Calculated volume per atom and density for crystals that contain aluminium

The table lists the volume per atom and density of 14 crystals that contain aluminium, as calculated with PBE in the unnamed code.

\begin{tabular}{lrr}
\hline
crystal & volume per atom (Å³) & density (g/cm³) \\
\hline
AlGaOs (I4mm) & 14.23 & 11.2 \\
Ti7Al5Re8 (P1) & 15.29 & 10.6 \\
AlNi3 (Cu3Au type) & 11.33 & 7.4 \\
Al2Ga3N5 (R-3m) & 9.20 & 6.0 \\
Al2Cu (P-3m1) & 14.81 & 4.4 \\
Ti3Al (P6\_3/mmc) & 16.69 & 4.2 \\
Al5Cu (P-62m) & 15.70 & 3.5 \\
TiAl5 (P2/m) & 16.45 & 3.1 \\
AlInSbN2 (Pmm2) & 31.56 & 3.1 \\
Al3C (Fm-3m) & 14.33 & 2.7 \\
Al2O (I4/mmm) & 15.25 & 2.5 \\
LiAl5 (P4/mmm) & 16.64 & 2.4 \\
Al2P (Pmmm) & 20.52 & 2.3 \\
K3Al (Cu3Au type) & 47.78 & 1.3 \\
\hline
\end{tabular}

The volume per atom mostly decreases as the density increases. Ti3Al does not follow this tendency. Compared with Al2O, it has the higher density (4.2 g/cm³ against 2.5 g/cm³), but the larger volume per atom (16.69 Å³ against 15.25 Å³). For Ti3Al, a larger volume per atom is combined with a higher density than for Al2O. The explanation lies in the atomic masses: on average, the atoms of Ti3Al weigh 42.6 u, those of Al2O 23.3 u. A volume per atom of 47.78 Å³ is calculated for K3Al, the largest value in the table. The smallest, 9.20 Å³, belongs to Al2Ga3N5.